Below are the net spin moment per atom and band gap on the k-point mesh of 15 crystals that contain lanthanum. They were calculated with PBE+U. The program was VASP 6.6.1. A gap below 0.1 eV counts as zero.

```
crystal        structure  net moment per atom (μB)  gap on the k-point mesh (eV)
La2NiRuO6         P2_1/c                      0.00                          0.00
Ba4La2Co6O13        Fmmm                      0.00                          1.70
La3MnNiO8           Cmcm                      0.00                          0.92
Sr2LaCr3O8        P4/mmm                      0.00                          0.00
SrLaCrO4      P2_12_12_1                      0.00                          2.21
Sr4LaV5O15          C2/m                      0.16                          0.00
Sr2LaNi3O7          Pmm2                      0.39                          0.00
SrLaFe3O7           Cmm2                      0.42                          2.72
LaMnWO6               Cc                      0.44                          1.50
SrLa2FeO5         I4/mcm                      0.44                          1.99
La2Mn2O7          Cmc2_1                      0.55                          0.19
Sr2LaCo3O7            P2                      0.61                          0.00
La3TiCr5O14         P321                      0.65                          1.39
BaLaMn2O6         P4/mmm                      0.70                          0.00
La3Mn2O7            Cmcm                      0.75                          0.00
```

3 crystals in the table contain nickel. Their mean net spin moment per atom is 0.13 μB. The mean for the other crystals is 0.39 μB. No clear link between the band gap on the k-point mesh and the net spin moment per atom appears in this table.